The values in this table were calculated, not taken from elsewhere: density of states near the Fermi level and work function for 9 films with (100) faces that contain silicon, from PBE runs in CP2K. All structures had been relaxed with PBEsol first, and the calculations here were done on those.

```
crystal         crystal structure    film  DOS within 0.2 eV of the Fermi level (states/eV per atom)  work function (eV)
PtSi(100)                    Pnma  14.0 Å                                                      0.301               5.026
PdSi(100)                    Pnma  13.9 Å                                                      0.380               4.869
TiNiSi2(100)                 Pmmn   5.8 Å                                                      0.537               4.668
NiPdSiGe(100)              Pmn2_1   3.4 Å                                                      0.538               4.644
TaWSi4(100)                  C2/m  12.0 Å                                                      0.504               4.367
VWMoSi6(100)                 Fmm2   6.7 Å                                                      0.861               4.323
HfTiSi3Ge(100)                 C2   6.5 Å                                                      0.578               4.127
TiSi(100)                    Cmmm  10.9 Å                                                      0.637               3.893
Ba3Al2Si2(100)               Immm   8.5 Å                                                      0.815               2.696
```

The work function and the density of states near the Fermi level tended to move in opposite directions: where the work function was larger, the density of states near the Fermi level was mostly lower. One exception was VWMoSi6(100): its work function was larger than that of TiSi(100) (4.323 eV against 3.893 eV), yet its density of states near the Fermi level was higher (0.861 states/eV per atom against 0.637 states/eV per atom). TaWSi4(100) and VWMoSi6(100) had nearly the same work function (4.367 eV and 4.323 eV) but clearly different density of states near the Fermi level: 0.504 states/eV per atom against 0.861 states/eV per atom.